PBE calculations in GPAW 26.7.0 give the band gap, density, formation energy and volume per atom of the 13 crystals that contain oxygen listed here. With PBE, calculated band gaps tend to fall short of measured ones.

```
crystal    structure  band gap (eV)  density (g/cm³)  formation energy (eV/atom)  volume per atom (Å³)
LaYSc2O6       P-3m1            3.3             4.75                      -3.481                  14.5
SrCaTi2O6       P4mm            1.8             4.35                      -3.093                  12.2
YTaSi2O8       I-4m2            3.3             5.54                      -2.898                  11.3
Mg2HfTiO6     P4/mmm            0.6             4.89                      -2.492                  12.6
HfMoO5          I4mm            1.0             4.31                      -2.431                  19.5
LaScBi2O6         R3            3.0             7.24                      -2.273                  16.0
ZrNbPb2O6       P4mm            0.0             7.97                      -2.211                  14.5
Ca2SnPbO6       Pmm2            0.5             5.33                      -1.847                  15.6
Ca2InAgO4     P4/mmm            1.3             4.37                      -1.657                  17.4
Na2SnPbO4      P-6m2            0.0             5.46                      -1.318                  16.6
TiPbTeO2      P4/mmm            0.0             7.28                      -1.251                  18.9
SrFeNO2       P4/mmm            0.0             5.45                      -1.151                  11.5
TlNiO3           R3c            0.0             9.30                      -0.627                  11.1
```

Averaged over the 4 crystals that contain lead, the band gap is 0.1 eV, against 1.6 eV for the others. The formation energy mostly falls as the band gap rises: a larger band gap tends to mean a lower formation energy. One exception is LaScBi2O6. Its band gap is larger than that of Mg2HfTiO6, 3.0 eV against 0.6 eV, but its formation energy is higher, -2.273 eV/atom against -2.492 eV/atom. One more counterexample is given by Ca2InAgO4 and ZrNbPb2O6. The band gap of Ca2InAgO4, 1.3 eV, is larger than the 0.0 eV of ZrNbPb2O6, yet the formation energy of Ca2InAgO4, -1.657 eV/atom, is higher than the -2.211 eV/atom of ZrNbPb2O6.